So what's in the table: 15 films with (110) faces, with ionisation energy, electron affinity and minimum direct gap for each, worked out using PBE in VASP.

| crystal | crystal structure | film | ionisation energy (eV) | electron affinity (eV) | minimum direct gap (eV) |
|---|---|---|---|---|---|
| PtSnSe4(110) | Imma | 5.4 Å | 5.29 | 5.1 | 0.2 |
| Tl2AsP(110) | – | 9 Å, P at the surface | 4.90 | 4.6 | 0.3 |
| Ge(110) | diamond | 18.3 Å, H-capped | 4.31 | 4.0 | 0.3 |
| CdPdO2(110) | Pmna | 3.5 Å | 5.48 | 4.8 | 0.8 |
| ZnO(110) | – | 10 Å, Zn at the surface | 5.99 | 4.9 | 1.1 |
| BP(110) | – | 10 Å, P at the surface | 5.58 | 5.1 | 1.5 |
| AlAs(110) | zinc blende | 12.2 Å | 5.32 | 4.3 | 1.6 |
| CdS(110) | zinc blende | 8.3 Å | 6.02 | 4.4 | 1.7 |
| Na2Se(110) | antifluorite | 14.5 Å | 4.61 | 2.7 | 2.0 |
| Si2Sn(110) | Imma | 5.8 Å, H-capped | 5.22 | 3.1 | 2.6 |
| CsH(110) | CsCl type | 5.4 Å | 2.85 | 0.7 | 2.6 |
| MgO(110) | zinc blende | 16.3 Å | 5.52 | 2.7 | 3.1 |
| CsI(110) | – | 10 Å, Cs at the surface | 4.90 | 1.6 | 3.3 |
| HfO2(110) | I4_1/amd | 7.1 Å | 5.94 | 2.6 | 3.3 |
| LiH(110) | rock salt | 5.7 Å | 4.51 | 1.2 | 3.4 |

Crystals with a larger electron affinity mostly have a smaller minimum direct gap. One exception is BP(110) against Tl2AsP(110): BP(110) has the larger electron affinity (5.1 eV versus 4.6 eV), but its minimum direct gap is larger, 1.5 eV versus 0.3 eV. Likewise, for HfO2(110) and CsH(110) the electron affinity is larger for HfO2(110) (2.6 eV vs. 0.7 eV), while the minimum direct gap of HfO2(110) is larger, 3.3 eV against 2.6 eV. LiH(110) has the largest minimum direct gap here, 3.4 eV. At the other end is PtSnSe4(110), with 0.2 eV.